# Mean nearest-neighbour distance, minimum direct gap, effective electron mass and formation energy of crystals of three elements

Values for mean nearest-neighbour distance, minimum direct gap, effective electron mass and formation energy of 9 crystals of three elements come from PBE calculations run in VASP 6.6.1.

```
crystal             mean nearest-neighbour distance (Å)  minimum direct gap (eV)  electron mass (mₑ)  formation energy (eV/atom)
NbBiO4 (Cmmm)                                    2.0524                    1.469                 0.6                      -2.007
TaBiSe4 (I4_1/amd)                               2.4881                    2.564                 2.4                      -0.468
Ga3In2P5 (I-4m2)                                 2.4482                    0.916                 0.1                      -0.324
Hf5SiN8 (R-3m)                                   2.0462                    1.283                 0.3                      -1.386
Ca2MgF6 (P-3m1)                                  2.2313                    6.798                 0.5                      -3.724
YGa2N3 (P-3m1)                                   2.2279                    1.389                 0.3                      -0.459
Al2B3As5 (C2)                                    2.1810                    1.620                 0.4                      -0.063
MgSiO3 (R32)                                     1.8558                    5.075                 0.4                      -2.615
ZrSi3O8 (Fmm2)                                   1.6507                    4.853                 0.7                      -2.901
```

Crystals with a larger minimum direct gap mostly have a lower formation energy. Compare Al2B3As5 and Hf5SiN8: the minimum direct gap of Al2B3As5 is larger (1.620 eV against 1.283 eV), while its formation energy is higher (-0.063 eV/atom against -1.386 eV/atom). The formation energy averages -2.508 eV/atom over the 3 crystals that contain oxygen and -1.071 eV/atom over the rest.